## Calculated net spin moment per atom outside the frozen 4f shells and band gap on the k-point mesh for crystals that contain manganese

I calculated the net spin moment per atom outside the frozen 4f shells and band gap on the k-point mesh of 6 crystals that contain manganese with PBE+U in VASP, and the results are in the table below. A gap below 0.1 eV counts as zero.

| crystal | structure | net moment per atom, without frozen 4f (μB) | gap on the k-point mesh (eV) |
|---|---|---|---|
| Pr2MnNiO6 | P2_1/c | 0.50 | 1.67 |
| Ho2Mn2O7 | Fd-3m | 0.55 | 1.02 |
| Dy2Mn2O7 | Fd-3m | 0.55 | 0.99 |
| Ho3Mn2O7 | Cmcm | 0.00 | 0.00 |
| Er3V3Mn2O14 | R-3m | 0.46 | 0.00 |
| SrHoMn4O7 | Cmc2_1 | 0.05 | 0.00 |

There is a general tendency for the band gap on the k-point mesh and the net spin moment per atom outside the frozen 4f shells to rise together, though not in every case. Compare Pr2MnNiO6 and Dy2Mn2O7: the band gap on the k-point mesh is larger for Pr2MnNiO6 (1.67 eV, against 0.99 eV), but the net spin moment per atom outside the frozen 4f shells is smaller (0.50 μB, against 0.55 μB).